Calculations with PBEsol in VASP give the defect formation energy and density of states near the Fermi level for each of the 8 point defects in crystals that contain platinum in the table.

\begin{tabular}{lrrrr}
\hline
crystal & crystal structure & defect & defect formation energy (eV) & DOS within 0.4 eV of the Fermi level (states/eV per atom) \\
\hline
FeCo2Pt & Pmmm & Co-on-Pt antisite, cell of 32 atoms & 0.42 & 1.14 \\
FeNi4Pd2Pt & Pmm2 & Ni vacancy (site 4 of 4), −0.5\% biaxial strain in the (010) plane, cell of 31 atoms & 1.56 & 1.12 \\
CuPt & R-3m & Cu vacancy, cell of 31 atoms & 1.33 & 0.55 \\
Pt2Si & P-62m & Si vacancy (9-fold site), cell of 26 atoms & 0.95 & 0.37 \\
PdPtTe2Se2 & P3m1 & Te vacancy (site 4 of 4), cell of 35 atoms & 1.24 & 0.37 \\
SrPtGe3 & I4mm & Sr vacancy, cell of 24 atoms & 3.45 & 0.35 \\
Pt2MoSi3 & Pmc2\_1 & Si interstitial, cell of 25 atoms & 3.38 & 0.35 \\
Al3Cu3AgPt5 & P2/m & Cu-on-Al antisite (next to 4 Cu and 8 Pt), cell of 24 atoms & 1.71 & 0.24 \\
\hline
\end{tabular}

The defect formation energy ranges from 0.42 eV for the Co-on-Pt antisite in FeCo2Pt to 3.45 eV for the Sr vacancy in SrPtGe3. The density of states near the Fermi level mostly runs against the defect formation energy: crystals with a higher defect formation energy generally show a lower density of states near the Fermi level. Not every pair follows the tendency. The Ni vacancy in FeNi4Pd2Pt has the higher defect formation energy (1.56 eV, compared with 0.95 eV for the Si vacancy in Pt2Si), yet its density of states near the Fermi level is higher (1.12 states/eV per atom, compared with 0.37 states/eV per atom).